For 9 films that contain aluminium, the density of states near the Fermi level and maximum atomic spin moment were calculated with LDA using VASP and are given below. The structures used had been relaxed beforehand with PBE.

| crystal | crystal structure | film | DOS within 0.2 eV of the Fermi level (states/eV per atom) | max. spin moment of an atom (μB) |
|---|---|---|---|---|
| Ti3Al2Cu(001) | P2/m | 20.4 Å | 1.20 | 0.00 |
| TiAl2Ni(100) | I4/mmm | 6.5 Å | 1.15 | 0.17 |
| Al2GaCo3(100) | – | 8 Å, Ga at the surface | 1.11 | 1.08 |
| Al2Co3Ge(100) | – | 8 Å, Ge at the surface | 1.11 | 0.91 |
| AlCo(100) | – | 8 Å, Al at the surface | 1.10 | 0.86 |
| Al2Co3Si(100) | – | 8 Å, Si at the surface | 1.10 | 0.93 |
| Ti2Al3Co(010) | – | 12 Å, Co at the surface | 1.00 | 0.00 |
| AlFe3(110) | Fm-3m | 4.1 Å | 0.92 | 2.31 |
| Al2CoNi(110) | – | 10 Å, Al at the surface | 0.61 | 0.03 |

The density of states near the Fermi level ranges from 0.61 states/eV per atom for Al2CoNi(110) to 1.20 states/eV per atom for Ti3Al2Cu(001). No clear relation between the maximum atomic spin moment and the density of states near the Fermi level is apparent in this table.